## How films that contain vanadium compare: surface energy and ionisation energy

This table covers 21 films that contain vanadium. Its columns show the surface energy and ionisation energy. Each value is the result of a calculation with r2SCAN, done in the unnamed plane-wave code.

| crystal | crystal structure | film | surface energy (J/m²) | ionisation energy (eV) |
|---|---|---|---|---|
| LuVO4(110) | I4_1/amd | 7.5 Å | 1.0 | 7.874 |
| TaVO5(010) | P2_1/m | 7.5 Å | 0.6 | 6.953 |
| ZrTiVN3(11-20) | P3m1 | 9.1 Å | 2.4 | 2.816 |
| Mg2V2O7(110) | C2/m | 15.1 Å | 0.7 | 7.777 |
| NbVO5(010) | Cm | 3.7 Å | 0.6 | 7.147 |
| Mg4VO5(001) | I4/m | 8.5 Å | 1.1 | 1.853 |
| VSbO4(100) | I-4m2 | 3.9 Å | 0.0 | 7.031 |
| Nb3VC2(11-20) | P3m1 | 9.3 Å | 3.1 | 3.315 |
| MgVO3(110) | Cmcm | 4.7 Å | 1.3 | 5.123 |
| VTlO3(010) | Pbcm | 21.9 Å | 0.2 | 7.229 |
| VTl2CS(11-20) | P-6m2 | 3.5 Å | 0.6 | 3.706 |
| BiVO4(100) | I4_1/amd | 11.0 Å | 0.4 | 7.661 |
| Na3VO4(100) | I-42m | 12.5 Å | 0.9 | 5.642 |
| V2O5(100) | Pmmn | 3.5 Å | 0.5 | 8.030 |
| Ca2VN3(001) | C2/c | 11.5 Å | 1.2 | 4.572 |
| VCoSi(110) | half-Heusler | 15.3 Å | 3.0 | 4.489 |
| Li2VO2F(110) | C2/m | 7.9 Å | 1.2 | 3.198 |
| HfVO4(010) | Cmmm | 6.6 Å | 0.7 | 5.377 |
| V2Cd2O7(110) | C2/m | 5.5 Å | 0.6 | 7.622 |
| NbVO4(110) | I4_1md | 7.0 Å | 1.1 | 5.382 |
| V2Mn2O7(010) | C2/m | 4.3 Å | 0.8 | 4.932 |

At the top for ionisation energy stands V2O5(100), with 8.030 eV. At the bottom stands Mg4VO5(001), with 1.853 eV. In most cases, the crystal with the higher ionisation energy has the lower surface energy.

The tendency does not hold for LuVO4(110) and TaVO5(010). With 7.874 eV against 6.953 eV, LuVO4(110) has the higher ionisation energy, but with 1.0 J/m² against 0.6 J/m², its surface energy is higher. 16 crystals in the table contain oxygen. Their mean ionisation energy is 6.177 eV. For the rest, it is 3.780 eV.